### On the volume per atom and elastic constant C13 of crystals that contain selenium

The table below lists the volume per atom and elastic constant C13 of 14 crystals that contain selenium, all calculated at the PET-OMat-S level with UPET 0.3.1.

```
crystal     structure  volume per atom (Å³)  C13 (GPa)
MgHg4Se5        I-4m2                29.997         36
Hg3SeS2          P31m                28.255         31
Na6SeC           R-3m                27.637          5
Ge2SnTe2Se      P-3m1                27.346         36
Zn2TeSe          P3m1                26.600         24
Zn2TeSe         I-42d                26.471         38
MgCd2SeS2        P3m1                26.335         33
Zn5Hg3Se8        P3m1                26.188         30
Zn5HgTeSe5       P3m1                25.752         30
ZrSeS             R3m                25.286         20
PtSn3Se2S6       R-3m                24.600         22
Mg5SeS4           R3m                23.830         35
InAgSe2        P4/nmm                23.271         41
In2SeN           R-3m                18.709         55
```

No evident connection between the elastic constant C13 and the volume per atom emerges from these values. The 4 crystals that contain mercury have a mean volume per atom of 27.548 Å³, the remainder one of 25.009 Å³.

The calculations leave open whether every crystal considered here can be produced, and certain of them are known only as hypothetical structures.